### Data brief on crystals of space group P4/mmm that contain iridium: Fermi velocity and density of states near the Fermi level

This brief covers 12 crystals of space group P4/mmm that contain iridium. The Fermi velocity and density of states near the Fermi level in the table come from my PBE calculations in SIESTA 5.4.2. The geometries come from an earlier relaxation with PBEsol. Mean atomic masses come from the chemical formulas and are not part of the computed results.

| crystal | mean Fermi velocity (×10⁵ m/s) | DOS within 0.2 eV of the Fermi level (states/eV per atom) | mean atomic mass (u) |
|---|---|---|---|
| AlIr2W | 7.998 | 0.24 | 148.8 |
| Al2CuIr | 7.152 | 0.26 | 77.4 |
| CuIr2W | 5.341 | 0.78 | 158.0 |
| AgIr2W | 5.280 | 0.79 | 169.0 |
| TiIr2W | 4.215 | 0.82 | 154.0 |
| TiTaIr2 | 4.206 | 0.65 | 153.3 |
| Co2IrRu | 4.067 | 1.23 | 102.8 |
| TiIrRu2 | 3.458 | 1.10 | 110.6 |
| Co2AgIr | 3.213 | 1.17 | 104.5 |
| TaCo2Ir | 3.165 | 0.80 | 122.8 |
| Mn2AuIr | 2.874 | 1.01 | 124.8 |
| AlFe2Ir | 2.608 | 0.81 | 82.7 |

I see a tendency for a higher Fermi velocity to go with a lower density of states near the Fermi level. It is not without exceptions. Co2IrRu and AlFe2Ir do not fit the tendency. With 4.067 ×10⁵ m/s against 2.608 ×10⁵ m/s, Co2IrRu has the higher Fermi velocity, while its density of states near the Fermi level of 1.23 states/eV per atom is higher than the 0.81 states/eV per atom of AlFe2Ir. The highest density of states near the Fermi level in the table belongs to Co2IrRu, at 1.23 states/eV per atom, and the lowest to AlIr2W, at 0.24 states/eV per atom.